What follows are the calculated band gaps of 18 crystals of two elements. The method was HSE06, and the program was VASP 6.6.1. Before these calculations, the structures had already been relaxed with r2SCAN. The mean atomic mass needs no simulation. Each formula determines it.

```
crystal	mean atomic mass (u)	band gap (eV)
BeF2 (P6_222)	15.7	10.43
SiO2 (I-42d)	20.0	7.71
SiC (Iba2)	20.0	1.54
Mg3P2 (P-3m1)	27.0	1.84
GeO2 (C2/c)	34.9	5.58
Si3Ge (Pmc2_1)	39.2	0.83
ZnS (NiAs type)	48.7	1.47
SnO2 (P3_221)	50.2	3.43
SbO2 (C2/c)	51.3	3.46
VGa (P4/mmm)	60.3	0.00
WO2 (Pbcn)	71.9	0.00
SiSn (P6_3mc)	73.4	0.95
Zn3Sb2 (Pn-3m)	87.9	0.00
PdSe2 (Pnnm)	88.1	0.00
Cu3Bi (Pmmn)	99.9	0.00
TaAs2 (C2/m)	110.3	0.00
Ag3Sn (Imm2)	110.6	0.00
InSb (P4/mmm)	118.3	0.00
```

The mean band gap comes to 4.04 eV for the 5 crystals that contain oxygen. It comes to 1.31 eV for all the others. The band gap and the mean atomic mass mostly pull in opposite directions. A larger band gap usually comes with a lower mean atomic mass.

Compare SbO2 with SiC. The band gap is 3.46 eV for SbO2 and 1.54 eV for SiC. The mean atomic mass is 51.3 u for SbO2 and 20.0 u for SiC. So SbO2 has the larger band gap but the higher mean atomic mass. SnO2 and Si3Ge likewise do not fit. The band gap of SnO2 (3.43 eV) is larger than that of Si3Ge (0.83 eV). The mean atomic mass of SnO2 (50.2 u) is nevertheless higher than that of Si3Ge (39.2 u).